Listed below are the band gaps of 10 crystals that contain hydrogen, as calculated using r2SCAN and the VASP code. The mean atomic mass listed in the table follows from the composition and requires no calculation.

```
crystal,mean atomic mass (u),band gap (eV)
TiCo3H (Pm-3m),45.1,0.0
Ti2H (Pn-3m),32.2,0.0
Ti4H3 (P-42m),27.8,0.0
MgH2 (P4_2/mnm),8.8,4.6
Ta2H (P-4m2),121.0,0.0
HBr (Fmmm),40.5,1.5
SrAlH3 (cubic perovskite),23.5,0.8
LaAl3As2H6O14 (R-3m),23.1,5.2
Ta2H (C2/m),121.0,0.0
AlH3 (Pnnm),7.5,4.0
```

Those 3 crystals that contain aluminium show a mean band gap of 3.3 eV, whereas the others show 0.9 eV. For most of the crystals, a larger band gap goes together with a lower mean atomic mass. Not all crystals follow this pattern. The band gap is larger for HBr (1.5 eV) than for Ti4H3 (0.0 eV), whereas the mean atomic mass of HBr (40.5 u) is higher than that of Ti4H3 (27.8 u).